Here we have 6 crystals that contain phosphorus, and the table gives their Debye temperature, elastic constant C11 and Young's modulus as we calculate them with PBE in the unnamed plane-wave code.

\begin{tabular}{lrrr}
\hline
crystal & elastic Debye temperature (K) & C11 (GPa) & Young's modulus (GPa) \\
\hline
CuSnPF (P4/mmm) & 318.9 & 87.5 & 87.28 \\
Ga3InP4 (P3m1) & 378.3 & 131.6 & 107.96 \\
Al4GaAs4P (R3m) & 390.8 & 131.9 & 103.70 \\
Ga5As2P3 (R3m) & 380.7 & 139.7 & 114.74 \\
TaP (I4\_1md) & 441.7 & 369.6 & 312.00 \\
NbP (rock salt) & 463.9 & 404.4 & 205.23 \\
\hline
\end{tabular}

When the Debye temperature goes up, the elastic constant C11 mostly goes up with it. Compare Al4GaAs4P with Ga5As2P3. With 390.8 K against 380.7 K, Al4GaAs4P has the higher Debye temperature, yet its elastic constant C11 of 131.9 GPa comes out lower than the 139.7 GPa we find for Ga5As2P3.